### Calculated density and lattice parameter a of crystals with the rock-salt structure

What follows is a table of density and lattice parameter a for 7 crystals with the rock-salt structure, computed with the unnamed plane-wave code at the RPBE level. Unlike the other columns, the mean atomic mass is not calculated in these runs. It is derived from the formula alone.

| crystal | mean atomic mass (u) | density (g/cm³) | a (Å) |
|---|---|---|---|
| PbSe | 143.09 | 7.61 | 6.297 |
| PbS | 119.63 | 7.06 | 6.082 |
| HgS | 116.33 | 8.62 | 5.639 |
| SnSe | 98.84 | 5.71 | 6.126 |
| GeSe | 75.80 | 5.37 | 5.722 |
| NaCl | 29.22 | 1.95 | 5.843 |
| MgO | 20.15 | 3.37 | 4.298 |

In general, the mean atomic mass follows the lattice parameter a: where the lattice parameter a is larger, the mean atomic mass is usually higher too. An example that runs the other way is NaCl, whose lattice parameter a of 5.843 Å is larger than the 5.639 Å of HgS, while its mean atomic mass, 29.22 u, is lower than the 116.33 u found for HgS.

The lattice parameter a ranges from 4.298 Å for MgO up to 6.297 Å for PbSe. Splitting the table into the 3 crystals that contain selenium and all others gives mean lattice parameters a of 6.048 Å and 5.466 Å, respectively. The lattice parameter a increases throughout the series GeSe 5.722 Å, SnSe 6.126 Å, PbSe 6.297 Å, in which only one element changes, going down its group. Volumes calculated with RPBE tend to be slightly larger than measured, which makes the resulting densities slightly too low.